### How films with (001) faces compare in density of states near the Fermi level, mean nearest-neighbour distance and surface energy

Each of the 11 films with (001) faces in this table has its density of states near the Fermi level, mean nearest-neighbour distance and surface energy from a PBEsol calculation run in GPAW.

```
crystal	crystal structure	film	DOS within 0.2 eV of the Fermi level (states/eV per atom)	mean nearest-neighbour distance (Å)	surface energy (J/m²)
Li(001)	fcc	6.5 Å	0.60	3.06	0.51
YAs(001)	rock salt	23.0 Å	0.11	2.85	0.77
Nb5Se2S2(001)	C2/m	6.9 Å	0.69	2.54	0.93
PtGe(001)	Pnma	9.1 Å	0.46	2.49	1.39
AlAu2(001)	I4/mmm	17.5 Å	0.25	2.73	1.45
VC(001)	rock salt	4.1 Å	0.50	2.00	1.67
GaPd2(001)	Pnma	15.6 Å	0.40	2.53	1.70
Ti2N(001)	I4_1/amd	4.4 Å	0.57	2.08	1.96
Ni2Cu5(001)	C2/m	14.9 Å	0.65	2.46	2.17
RhRu2(001)	Cmcm	4.3 Å	1.46	2.51	2.76
Co(001)	fcc	8.7 Å	1.17	2.43	2.96
```

Of all the crystals listed, Li(001) has the largest mean nearest-neighbour distance (3.06 Å) and VC(001) the smallest mean nearest-neighbour distance (2.00 Å). Crystals with a larger mean nearest-neighbour distance tend to have a lower surface energy.

RhRu2(001) and VC(001) do not fit the pattern. The mean nearest-neighbour distance of RhRu2(001), 2.51 Å, is larger than that of VC(001), 2.00 Å, but its surface energy is higher: 2.76 J/m² versus 1.67 J/m². Compare PtGe(001) and RhRu2(001): nearly equal in mean nearest-neighbour distance (2.49 Å and 2.51 Å), they differ clearly in surface energy (1.39 J/m² and 2.76 J/m²).